**Data set: crystals that contain carbon and their mean nearest-neighbour distance, formation energy and density**

Below are 10 crystals that contain carbon. Their mean nearest-neighbour distance, formation energy and density were computed at the PET-OMat-S level with UPET. The mean atomic masses require no calculation. They are taken from the formulas.

| crystal | structure | mean atomic mass (u) | mean nearest-neighbour distance (Å) | formation energy (eV/atom) | density (g/cm³) |
|---|---|---|---|---|---|
| GeSiC2 | C2/m | 31 | 1.797 | 0.70 | 4.5 |
| Si5Ge2C3 | Imm2 | 32 | 2.007 | 0.13 | 3.8 |
| Ti8Ge7C | F-43m | 56 | 2.365 | 0.31 | 4.2 |
| Si3Ge2SnC2 | Pm | 47 | 2.089 | 0.21 | 4.8 |
| MgCdC2S6 | R-3 | 35 | 1.906 | −0.14 | 3.0 |
| La2C3 | I-43d | 63 | 1.881 | −0.27 | 6.1 |
| HfNbC2 | R-3m | 74 | 2.276 | −0.79 | 10.3 |
| Hf3Al2W3C4 | P3m1 | 99 | 2.289 | −0.49 | 12.1 |
| Si5C2 | Imma | 23 | 1.886 | 0.32 | 2.0 |
| SiP2C | P1 | 26 | 1.913 | 0.22 | 2.6 |

A tendency appears when we sort by the mean atomic mass. As the mean atomic mass becomes higher, the formation energy mostly becomes lower. Ti8Ge7C and Si5Ge2C3 run against this tendency. Although Ti8Ge7C has the higher mean atomic mass (56 u, compared with 32 u for Si5Ge2C3), its formation energy of 0.31 eV/atom is higher than the 0.13 eV/atom of Si5Ge2C3. Some crystals here contain silicon, namely 5 of them. Their formation energy averages 0.32 eV/atom. The rest average −0.28 eV/atom.